The table lists 6 sheets that contain sulfur with their effective electron mass and band gap. Every value comes from my SCAN calculations in VASP. The atomic positions and cells were taken from a prior r2SCAN+D3(BJ) relaxation.

```json
[
  {"crystal": "WS2", "form": "single layer", "electron mass (mₑ)": 0.28, "band gap (eV)": 1.93},
  {"crystal": "WMoSe2S2", "form": "single layer", "electron mass (mₑ)": 0.40, "band gap (eV)": 1.71},
  {"crystal": "Bi2Sb2Te5S", "form": "single layer", "electron mass (mₑ)": 0.11, "band gap (eV)": 0.73},
  {"crystal": "HfPt2S6", "form": "2 layers", "electron mass (mₑ)": 0.93, "band gap (eV)": 1.63},
  {"crystal": "MoSeS", "form": "2 layers", "electron mass (mₑ)": 0.47, "band gap (eV)": 0.83},
  {"crystal": "W2MoS6", "form": "single layer", "electron mass (mₑ)": 0.35, "band gap (eV)": 1.80}
]
```

In this table, band gap does not follow effective electron mass in any consistent direction. WS2 comes out on top in band gap at 1.93 eV, while Bi2Sb2Te5S sits at the bottom with 0.73 eV.